Films with (010) faces that contain selenium: ionisation energy, mean nearest-neighbour distance and band gap

This table covers 18 films with (010) faces that contain selenium. It gives their ionisation energy, mean nearest-neighbour distance and band gap, calculated with PBE. The program was the unnamed code.

| crystal | crystal structure | film | ionisation energy (eV) | mean nearest-neighbour distance (Å) | band gap (eV) |
|---|---|---|---|---|---|
| CoAuSe2C2(010) | Pc | 5.6 Å | 4.56 | 1.9396 | 0.15 |
| Zr2SeO3(010) | – | 10 Å, Se at the surface | 6.43 | 2.2158 | 1.84 |
| Zn4Te2SeS(010) | Cm | 6.3 Å | 5.51 | 2.4275 | 1.91 |
| ZnCd3Se2S2(010) | Cm | 6.3 Å | 5.76 | 2.4552 | 1.66 |
| LiInSe2(010) | Pna2_1 | 4.3 Å | 6.15 | 2.5032 | 2.21 |
| Cd5Se2S3(010) | Cm | 4.3 Å | 5.91 | 2.5060 | 2.01 |
| Nb2Se3(010) | P2_1/m | 5.2 Å | 4.71 | 2.5344 | 0.30 |
| K6Au6Ge3Se8S4(010) | – | 10 Å, S at the surface | 5.12 | 2.5685 | 1.53 |
| BiSeCl(010) | Pnma | 4.2 Å | 5.84 | 2.5953 | 2.31 |
| LiSbSe2(010) | P2_1/m | 11.5 Å | 4.89 | 2.6174 | 0.45 |
| K2Au2GeSe4(010) | – | 10 Å, Se at the surface | 5.09 | 2.6212 | 1.45 |
| Zn2Cd2Hg2Te3Se3(010) | – | 9 Å, Se at the surface | 5.36 | 2.6251 | 0.82 |
| CdHg4TeSe4(010) | Imm2 | 9.0 Å | 5.25 | 2.6529 | 0.57 |
| K6Au6Ge3Te4Se8(010) | – | 10 Å, Te at the surface | 5.03 | 2.6571 | 1.31 |
| Cd2Hg3Te3Se2(010) | Cm | 9.2 Å | 5.24 | 2.7008 | 0.84 |
| Cd5Te4Se(010) | R3m | 4.6 Å | 5.48 | 2.7314 | 1.92 |
| Cd2HgTe2Se(010) | Imm2 | 9.2 Å | 5.24 | 2.7350 | 0.95 |
| Bi2Sb2Te5Se(010) | Cm | 8.6 Å | 4.95 | 2.8059 | 0.92 |

The band gap ranges from 0.15 eV for CoAuSe2C2(010) to 2.31 eV for BiSeCl(010). There is a positive tendency. Where the band gap is larger, the ionisation energy is mostly higher too. Compare K2Au2GeSe4(010) and Zn2Cd2Hg2Te3Se3(010). The band gap of K2Au2GeSe4(010) is larger: 1.45 eV against 0.82 eV. But its ionisation energy is lower: 5.09 eV against 5.36 eV. Likewise, the band gap of K6Au6Ge3Te4Se8(010), 1.31 eV, is larger than that of CdHg4TeSe4(010), 0.57 eV. The ionisation energy of K6Au6Ge3Te4Se8(010) is lower, however: 5.03 eV compared with 5.25 eV.